Table of density of states near the Fermi level and work function for films that contain silicon

The following density of states near the Fermi level and work function of 8 films that contain silicon were calculated with VASP at the LDA level. Before these calculations, all structures had been relaxed with r2SCAN.

\begin{tabular}{lrrrr}
\hline
crystal & crystal structure & film & DOS within 0.2 eV of the Fermi level (states/eV per atom) & work function (eV) \\
\hline
Zr3Si(110) & P4\_2/n & 7.7 Å & 1.10 & 3.7 \\
YCu2Si2(100) & I4/mmm & 7.9 Å & 0.47 & 4.4 \\
TiSiGe(010) & Fdd2 & 6.5 Å & 1.05 & 4.2 \\
Hf3Si2(100) & P4/mbm & 10.5 Å & 0.91 & 4.1 \\
CoPtSiGe(010) & Pmc2\_1 & 6.0 Å & 0.57 & 4.9 \\
MoSiC2(11-20) & P3m1 & 7.7 Å & 0.52 & 4.9 \\
NbSi2(0001) & P6\_222 & 10.9 Å & 0.79 & 4.3 \\
NiSi(001) & P2\_13 & 6.7 Å & 0.37 & 4.9 \\
\hline
\end{tabular}

Among these crystals, the highest density of states near the Fermi level belongs to Zr3Si(110) and the lowest density of states near the Fermi level to NiSi(001). A higher density of states near the Fermi level generally goes with a smaller work function across these crystals. The tendency does not hold for CoPtSiGe(010) and YCu2Si2(100). With a higher density of states near the Fermi level (0.57 states/eV per atom against 0.47 states/eV per atom), CoPtSiGe(010) still has a larger work function (4.9 eV against 4.4 eV).